# Crystals of space group Pnma compared by maximum atomic spin moments

For 13 crystals of space group Pnma, the following table gives the maximum atomic spin moments as calculated with r2SCAN in VASP 6.6.1. Before these calculations, all structures were relaxed with PBE. Keep in mind that the mean atomic mass column is taken from the formula, not from the calculations.

```
crystal  max. spin moment of an atom (μB)  mean atomic mass (u)
Fe3C                                  2.4                 44.89
FeB                                   2.1                 33.33
MnNiP                                 3.1                 48.20
Cs2Mo                                 4.0                120.59
MnB                                   2.3                 32.87
NbMnP                                 2.2                 59.61
SrRuO3                                1.5                 47.34
CrAs                                  3.1                 63.46
MnO2                                  2.8                 28.98
VO2                                   1.1                 27.65
FeP                                   1.2                 43.41
CoRhAs                                0.9                 78.92
Co2Ge                                 1.2                 63.50
```

In this table, the maximum atomic spin moment and the mean atomic mass show no clear relation to each other.